Table: formation energy, density and mean nearest-neighbour distance for crystals of space group C2/m

We ran PET-MAD-S 1.6 calculations in UPET on 13 crystals of space group C2/m and collected their formation energy, density and mean nearest-neighbour distance in the table below. No calculation is needed for the mean atomic mass: it follows from the chemical formula.

| crystal | mean atomic mass (u) | formation energy (eV/atom) | density (g/cm³) | mean nearest-neighbour distance (Å) |
|---|---|---|---|---|
| YScBN3 | 31.12 | -1.45 | 4.78 | 1.7992 |
| Na6LiAgS4 | 31.75 | -1.17 | 2.30 | 2.5608 |
| Li2Pd2PtSN8 | 40.42 | 0.78 | 6.32 | 1.8804 |
| Ca4NbAsS8 | 41.76 | -1.50 | 2.96 | 2.5482 |
| Zr2HfTiS8 | 55.44 | -1.74 | 4.06 | 2.4959 |
| HfNb2MoC4 | 63.54 | -0.62 | 9.38 | 2.2246 |
| Hf3Ti2NbC6 | 66.35 | -1.03 | 9.59 | 2.2359 |
| Hf4Nb3C7 | 76.91 | -0.96 | 10.79 | 2.2641 |
| La5PN4 | 78.16 | -1.60 | 6.61 | 2.6000 |
| ZrHf4C5 | 86.52 | -1.11 | 11.38 | 2.3188 |
| Hf2Ta3C5 | 95.99 | -0.91 | 13.77 | 2.2424 |
| Ge3Sn2Te5 | 109.33 | -0.10 | 6.24 | 2.9857 |
| ZrTa3C2 | 109.68 | -0.69 | 12.61 | 2.2026 |

If you sort by density, you will see the mean atomic mass climb along with it for most of the crystals, though not for every one. Take Hf3Ti2NbC6 (density 9.59 g/cm³, mean atomic mass 66.35 u) and Ge3Sn2Te5 (density 6.24 g/cm³, mean atomic mass 109.33 u). The first has the higher density, but its mean atomic mass is lower, which goes against the trend. Although the atoms of Ge3Sn2Te5 are heavier, it is the less dense of the two because they take up more room, with a volume per atom of 29.1 Å³ against 11.5 Å³ for Hf3Ti2NbC6. Density is the mean atomic mass divided by the volume per atom, so this fully accounts for it. The density ranges from 2.30 g/cm³ for Na6LiAgS4 up to 13.77 g/cm³ for Hf2Ta3C5.